Table of band gaps for crystals that contain bromine

The table lists the band gaps of 10 crystals that contain bromine, which we calculate with PBEsol in GPAW 26.7.0 with local orbitals. The formula alone gives the mean atomic mass, so this column is not a calculated result.

| crystal | structure | band gap (eV) | mean atomic mass (u) |
|---|---|---|---|
| PbBr2 | Pnma | 3.0 | 122.34 |
| LiCuBrCl | P3m1 | 1.0 | 46.46 |
| InCuBr4 | R-3m | 0.4 | 83.00 |
| Cu2IBr | P3m1 | 0.3 | 83.47 |
| Tl2Ge2Br3Cl3 | P-4m2 | 0.2 | 90.01 |
| Ti2BrNF2 | Pmmm | 0.0 | 37.94 |
| Rb2SbBr6 | Fm-3m | 0.0 | 85.79 |
| SrCdAsBr | Pmm2 | 0.0 | 88.71 |
| Sn2SbBr | P-6m2 | 0.0 | 109.77 |
| Mn2PBr | P3m1 | 0.0 | 55.19 |

In this table, band gap and mean atomic mass show no clear relation. Band gaps calculated with PBEsol usually come out smaller than measured band gaps.